**Calculated values of effective electron mass, band gap and effective hole mass for a set of crystals of space group R3m**

This table collects 7 crystals of space group R3m. Their effective electron mass, band gap and effective hole mass were calculated with Quantum ESPRESSO 7.5 at the PW91 level. The geometries going into these calculations come from a prior relaxation with PBE. The mean atomic mass column needs no calculation of its own, since the formula fixes it.

```
crystal      electron mass (mₑ)  mean atomic mass (u)  band gap (eV)  hole mass (mₑ)
Si4SnC5                     0.4                  29.1            1.1             0.6
Si4PbC5                     0.4                  38.0            0.5             0.6
Zn3GaInO6                   0.2                  43.3            1.0             0.9
KNaLi2I2Cl2                 0.4                  50.1            3.4             0.8
Al2SbAs                     0.1                  62.7            0.4             0.2
NbAu3SeS3                   0.2                 107.4            0.4             0.5
NbAu3Se3S                   0.2                 119.1            0.4             0.5
```

Among the crystals in the table, Zn3GaInO6 has the largest effective hole mass at 0.9 mₑ, and Al2SbAs has the smallest at 0.2 mₑ. Crystals with a larger effective hole mass tend to have a larger band gap as well, though not in every case. One exception is Zn3GaInO6. Its effective hole mass is larger than that of Si4SnC5 (0.9 mₑ against 0.6 mₑ), yet its band gap is smaller (1.0 eV against 1.1 eV).